Calculated band gap and formation energy of crystals of 5 elements

This table gives calculated band gap and formation energy for 7 crystals of 5 elements. The calculations used PBEsol and were run in GPAW.

| crystal | structure | band gap (eV) | formation energy (eV/atom) |
|---|---|---|---|
| Li2HgSnSe3S | Cm | 0.914 | −0.6934 |
| NaLiZrMoO6 | R3 | 2.520 | −2.4595 |
| BaSrTiSnO6 | P4/mmm | 1.705 | −2.7456 |
| Y2Re4GeSnC2 | Amm2 | 0.000 | −0.1479 |
| Sc2AlGa4InAs8 | Pm | 0.504 | −0.3768 |
| Na6Se2ClO8F | Fm-3m | 3.889 | −1.5942 |
| Ba2SrCaTi4O12 | I4/mmm | 1.814 | −3.1893 |

Across the table, the formation energy is usually lower where the band gap is larger. Against this tendency, the formation energy of Na6Se2ClO8F is higher than that of BaSrTiSnO6, −1.5942 eV/atom as opposed to −2.7456 eV/atom, even though Na6Se2ClO8F has the larger band gap of the two (3.889 eV as opposed to 1.705 eV). For the 4 crystals that contain oxygen, the mean formation energy comes to −2.4971 eV/atom, whereas the other crystals average −0.4060 eV/atom.